## Band gap and volume per atom of crystals of space group P6_3/mmc

Values for band gap and volume per atom of 17 crystals of space group P6_3/mmc come from SCAN calculations run in GPAW. Mean atomic mass comes straight from the formula, not from the calculations.

```
crystal  mean atomic mass (u)  band gap (eV)  volume per atom (Å³)
RbF                        52            5.4                 27.27
Na3P                       25            1.0                 22.94
TaGe                      127            0.0                 21.26
Li3Bi                      57            0.7                 21.10
Si                         28            0.7                 20.06
Li3Sb                      36            0.8                 19.69
ScP                        38            0.0                 19.08
ZrP                        61            0.0                 18.59
HfP                       105            0.0                 17.74
Al                         27            0.0                 16.24
Pd                        106            0.0                 14.89
Li3P                       13            1.1                 14.67
ScN                        29            0.9                 13.35
TaC                        96            0.0                 12.89
NaAlO2                     20            2.2                 11.11
AlAgO2                     42            1.9                 11.02
AlCuO2                     31            2.2                  9.94
```

The largest volume per atom belongs to RbF (27.27 Å³) and the smallest to AlCuO2 (9.94 Å³). Sorting by the volume per atom does not sort the mean atomic mass in any clear way. For the 3 entries that contain oxygen, the volume per atom averages 10.69 Å³. The remaining ones average 18.55 Å³. With almost equal volume per atom (14.89 Å³ and 14.67 Å³), Pd and Li3P still differ clearly in mean atomic mass (106 u and 13 u).